### A table of ionisation energy, electron affinity and band gap for films that contain germanium

For this part of the report we calculated the ionisation energy, electron affinity and band gap of 6 films that contain germanium using PBEsol in GPAW, and the results are collected in the table.

```
crystal      crystal structure              film  ionisation energy (eV)  electron affinity (eV)  band gap (eV)
GeC(10-10)            wurtzite  11.2 Å, H-capped                     4.4                   1.867           2.51
SiGe5(100)                Imm2   8.0 Å, H-capped                     4.5                   3.371           1.09
SiGe(11-20)           wurtzite   5.8 Å, H-capped                     5.1                   2.981           2.09
GeO2(100)             P4_2/mnm             4.4 Å                     8.6                   6.051           2.55
Si3Ge(001)                P2/m  20.1 Å, H-capped                     4.3                   3.870           0.44
HfGeO4(100)              I-4m2             5.7 Å                     6.4                   3.830           2.59
```

HfGeO4(100) comes out with the largest band gap in the table, 2.59 eV, while Si3Ge(001) has the smallest, 0.44 eV. Most of the time, the crystals whose ionisation energy is higher are also the ones whose band gap is larger. One case that goes against this is SiGe5(100) compared with GeC(10-10). With an ionisation energy of 4.5 eV against 4.4 eV, SiGe5(100) has the higher ionisation energy, but its band gap of 1.09 eV is smaller than the 2.51 eV of GeC(10-10). On average, the band gap is 1.21 eV for the 3 crystals that contain silicon and 2.55 eV for the rest.